### Calculated change in volume per atom, distance to the site's neighbours and substitution energy of point defects in crystals that contain sulfur

The change in volume per atom, distance to the site's neighbours and substitution energy of 8 point defects in crystals that contain sulfur were computed with MACE-MPA-0+D3(BJ). MACE was used for all runs, and the table shows the results.

```
crystal     crystal structure                                                                 defect  change in volume (%)  mean distance to neighbours (Å)  substitution energy (eV)
ScAgP2S6                P-31c                                             Ca-doped, cell of 40 atoms                   1.1                             2.76                     0.727
SiS2                     Ibam                                             As-doped, cell of 36 atoms                   1.1                             2.34                     1.866
Ga2In2Se3S               P3m1                                             Br-doped, cell of 32 atoms                   0.7                             2.64                    -0.006
Hg2TeS                  P-4m2    As-doped, −0.5% biaxial strain in the (001) plane, cell of 32 atoms                   0.5                             2.60                     0.916
Bi2Te2S                  R-3m                                             Br-doped, cell of 35 atoms                   0.2                             3.10                    -0.809
Al4TeSe2S                P3m1  Ge-doped, +0.75% biaxial strain in the (0001) plane, cell of 32 atoms                  -0.5                             2.49                     0.971
Mo4Se7S                  P3m1                                              P-doped, cell of 36 atoms                  -0.7                             2.40                     1.146
W2SeS3                   P3m1                                              P-doped, cell of 24 atoms                  -1.3                             2.43                     0.785
```

The highest substitution energy belongs to As-doped SiS2, at 1.866 eV. The lowest belongs to Br-doped Bi2Te2S, at -0.809 eV. Crystals with a larger distance to the site's neighbours mostly have a lower substitution energy. An exception to the trend: Ca-doped ScAgP2S6 has a larger distance to the site's neighbours than Br-doped Ga2In2Se3S (2.76 Å against 2.64 Å), but a higher substitution energy (0.727 eV against -0.006 eV). The defects are neutral. Their energies are for atoms exchanged with the pure elements.